## Tabulated mean nearest-neighbour distance and density for crystals of two elements

In the table that follows, 10 crystals of two elements are listed together with their mean nearest-neighbour distance and density, as calculated with PBE in the unnamed code.

```json
[
  {"crystal": "Hf3Ni4 (R-3)", "mean nearest-neighbour distance (Å)": 2.55, "density (g/cm³)": 11.9},
  {"crystal": "TaSb (NiAs type)", "mean nearest-neighbour distance (Å)": 2.86, "density (g/cm³)": 10.9},
  {"crystal": "OsAs2 (Pnnm)", "mean nearest-neighbour distance (Å)": 2.47, "density (g/cm³)": 10.8},
  {"crystal": "Ag3Sb (Pmmn)", "mean nearest-neighbour distance (Å)": 2.98, "density (g/cm³)": 9.3},
  {"crystal": "LiHg (CsCl type)", "mean nearest-neighbour distance (Å)": 2.89, "density (g/cm³)": 9.2},
  {"crystal": "FeNi3 (Fm-3m)", "mean nearest-neighbour distance (Å)": 2.44, "density (g/cm³)": 8.6},
  {"crystal": "MnNi3 (Cu3Au type)", "mean nearest-neighbour distance (Å)": 2.52, "density (g/cm³)": 8.5},
  {"crystal": "Co2B (I4/mcm)", "mean nearest-neighbour distance (Å)": 2.13, "density (g/cm³)": 8.2},
  {"crystal": "SnC7 (R3)", "mean nearest-neighbour distance (Å)": 1.63, "density (g/cm³)": 5.3},
  {"crystal": "Al2Se3 (P6_1)", "mean nearest-neighbour distance (Å)": 2.41, "density (g/cm³)": 3.8}
]
```

The largest mean nearest-neighbour distance in the table is found for Ag3Sb (2.98 Å), and the smallest mean nearest-neighbour distance for SnC7 (1.63 Å). Crystals with a higher density tend to have a larger mean nearest-neighbour distance as well. An exception is provided by Hf3Ni4 and Ag3Sb. The density is higher for Hf3Ni4, at 11.9 g/cm³ compared with 9.3 g/cm³, yet the mean nearest-neighbour distance of Hf3Ni4 is smaller, at 2.55 Å compared with 2.98 Å.